Here we collect the net spin moments per atom of 10 crystals of two elements. The values come from calculations with PBEsol, run in GPAW. A separate relaxation with r2SCAN gave the crystal structures used here. The mean atomic mass comes from the chemical formula, not from the calculations.

```
crystal             net moment per atom (μB)  mean atomic mass (u)
VBe12 (I4/mmm)                          0.02                    12
CoS2 (Pa-3)                             0.33                    41
CoCu7 (P-6m2)                           0.17                    63
CoGe (P2_13)                            0.00                    66
MnSe (zinc blende)                      2.46                    67
AlCo (P2_13)                            0.00                    43
TiCo3 (Cu3Au type)                      0.61                    56
FeO (rock salt)                         2.00                    36
Cu4O3 (I4_1/amd)                        0.12                    43
Mn3Ge (P6_3/mmc)                        2.11                    59
```

Knowing the net spin moment per atom of a crystal here says little about its mean atomic mass.